For 13 films with (11-20) faces, the table reports band gap, electron affinity and ionisation energy as obtained from calculations with r2SCAN. These calculations were carried out in the unnamed code. The crystal structures were relaxed beforehand with PBE.

| crystal | crystal structure | film | band gap (eV) | electron affinity (eV) | ionisation energy (eV) |
|---|---|---|---|---|---|
| CaTiTeO2(11-20) | P3m1 | 7.3 Å | 1.03 | 3.3 | 4.3 |
| LaAgO2(11-20) | P6_3/mmc | 7.7 Å | 2.82 | 1.6 | 4.4 |
| Ge3Sn(11-20) | R3m | 8.5 Å, H-capped | 0.90 | 3.7 | 4.6 |
| NaLaSeO(11-20) | R3m | 8.0 Å | 2.86 | 2.0 | 4.8 |
| Pb4TeSeS2(11-20) | R3m | 8.8 Å | 1.54 | 3.4 | 4.9 |
| GaIn4Sb5(11-20) | R3m | 4.6 Å | 1.26 | 3.8 | 5.0 |
| In2AsP(11-20) | R3m | 6.4 Å | 0.87 | 4.4 | 5.3 |
| LiGaTe2(11-20) | R3m | 11.0 Å | 0.98 | 4.5 | 5.5 |
| GaInN2(11-20) | R3m | 6.8 Å | 1.05 | 4.5 | 5.6 |
| Al2AsP(11-20) | R3m | 6.0 Å | 0.60 | 5.1 | 5.7 |
| In4P3N(11-20) | R3m | 4.1 Å | 1.89 | 3.8 | 5.7 |
| CdHgTeSe(11-20) | P3m1 | 6.8 Å | 1.66 | 4.0 | 5.7 |
| MgTiO3(11-20) | R-3 | 7.6 Å | 3.15 | 4.0 | 7.1 |

Of the crystals listed, MgTiO3(11-20) has the highest ionisation energy, at 7.1 eV. The lowest ionisation energy belongs to CaTiTeO2(11-20), at 4.3 eV. Where the ionisation energy is higher, the electron affinity is usually larger as well. A counterexample is found in In4P3N(11-20) and In2AsP(11-20). With 5.7 eV against 5.3 eV, In4P3N(11-20) has the higher ionisation energy. With 3.8 eV against 4.4 eV, its electron affinity is still smaller than that of In2AsP(11-20).